Formation energy, mean nearest-neighbour distance and density of states near the Fermi level of crystals of four elements

The table lists formation energy, mean nearest-neighbour distance and density of states near the Fermi level for 11 crystals of four elements, all calculated with PBEsol in GPAW.

| crystal | structure | formation energy (eV/atom) | mean nearest-neighbour distance (Å) | DOS within 0.2 eV of the Fermi level (states/eV per atom) |
|---|---|---|---|---|
| Hf3Co3Si2Ge | P-6 | -0.8103 | 2.495 | 0.67 |
| Mg2Co3Cu3C2 | P-4m2 | 0.0885 | 2.052 | 0.59 |
| KMnCu3S4 | P-43m | -0.4430 | 2.298 | 0.59 |
| ZrV2IrSi4 | Pm | -0.5054 | 2.459 | 0.58 |
| LaMnRuSi2 | I-4m2 | -0.7114 | 2.549 | 0.50 |
| SrVNiAs2 | I-4m2 | -0.7139 | 2.570 | 0.50 |
| Zr3Ru2MoSi3 | Amm2 | -0.9202 | 2.565 | 0.35 |
| TiTaVSi6 | P2 | -0.6031 | 2.515 | 0.30 |
| Al4NiPtRu2 | P4/mmm | -0.7785 | 2.560 | 0.28 |
| ZrSi3Ge2C2 | Amm2 | 0.1844 | 2.053 | 0.24 |
| ScInGeSe4 | I-4m2 | -0.7504 | 2.694 | 0.23 |

Range of mean nearest-neighbour distance: from 2.052 Å for Mg2Co3Cu3C2 up to 2.694 Å for ScInGeSe4. The mean nearest-neighbour distance broadly runs against the formation energy: a higher formation energy usually comes with a smaller mean nearest-neighbour distance. Compare SrVNiAs2 with Hf3Co3Si2Ge: SrVNiAs2 has the higher formation energy (-0.7139 eV/atom against -0.8103 eV/atom) but the larger mean nearest-neighbour distance (2.570 Å against 2.495 Å).